We ran PET-OMat-S calculations in UPET for 14 crystals that contain iron, and the table gives their shear modulus, elastic constant C44 and elastic constant C13.

```
crystal     structure  shear modulus (GPa)  C44 (GPa)  C13 (GPa)
CrCd2FePt2        R3m                    7         10         97
NbFeN2          P-4m2                   24         16         81
TlFeAg2S4         I-4                   14         21         46
V3Ga2Fe3N2      P-4m2                   68         41         72
FeMo2           P-3m1                   63         52        143
HfFe4Mo        P6_3mc                   61         52        101
AlFe2BiO6          R3                   66         63         95
FeCoNi2         P-3m1                   83         73         86
MnFe3            R-3m                   82         73         98
MnFeNi9Pt        P3m1                   89         75        105
ZnFe2Co4Si       R-3m                   89         78        112
Fe3Pd3Pt2       P-4m2                   62         85        110
FeNi3Pd3Pt      P-4m2                   67         89        147
Fe5Pd4Pt       P4/mmm                   78         99        119
```

Averaged over the 3 crystals that contain nickel, the shear modulus is 80 GPa, against 56 GPa for the rest. There is a tendency for the shear modulus to be higher in crystals whose elastic constant C44 is higher. Fe3Pd3Pt2 and V3Ga2Fe3N2 go against this. The elastic constant C44 is 85 GPa for Fe3Pd3Pt2 and 41 GPa for V3Ga2Fe3N2, while the shear modulus is 62 GPa for Fe3Pd3Pt2 and 68 GPa for V3Ga2Fe3N2, so Fe3Pd3Pt2 has the lower shear modulus despite its higher elastic constant C44.